# Formation energy and density of states near the Fermi level across crystals of three elements

For 8 crystals of three elements, formation energy and density of states near the Fermi level were calculated with PBEsol+D3(BJ) using VASP. The results are tabulated below. Mean atomic masses are taken from the formulas, not from the calculations.

\begin{tabular}{lrrrr}
\hline
crystal & structure & formation energy (eV/atom) & DOS within 0.2 eV of the Fermi level (states/eV per atom) & mean atomic mass (u) \\
\hline
ZnGeN2 & P-6m2 & 0.5543 & 0.32 & 41.5 \\
As2TeC2 & P-3m1 & 0.8170 & 0.23 & 60.3 \\
SiSnPb8 & Cm & 0.4316 & 0.22 & 180.4 \\
ZnSiN2 & P-6m2 & 0.2270 & 0.26 & 30.4 \\
ZnSnN2 & P-6m2 & 0.6270 & 0.24 & 53.0 \\
SiGe2Pb3 & P3m1 & 0.4227 & 0.13 & 132.5 \\
AlAgSe2 & R3m & -0.3351 & 0.13 & 73.2 \\
SiGe2Sn3 & P3m1 & 0.0669 & 0.02 & 88.2 \\
\hline
\end{tabular}

The highest density of states near the Fermi level is found for ZnGeN2 and the lowest density of states near the Fermi level for SiGe2Sn3, at 0.32 states/eV per atom and 0.02 states/eV per atom. The mean atomic mass and the density of states near the Fermi level largely run against each other: a higher mean atomic mass usually comes with a lower density of states near the Fermi level. An exception: the mean atomic mass of SiSnPb8 is higher than that of SiGe2Sn3 (180.4 u against 88.2 u), whereas its density of states near the Fermi level is higher (0.22 states/eV per atom against 0.02 states/eV per atom). Of the crystals listed, 3 contain zinc. Their mean density of states near the Fermi level is 0.27 states/eV per atom, compared with 0.15 states/eV per atom for the others. Along ZnSiN2 0.26 states/eV per atom, ZnGeN2 0.32 states/eV per atom, ZnSnN2 0.24 states/eV per atom, where only one element changes down its group, the density of states near the Fermi level shows no consistent trend.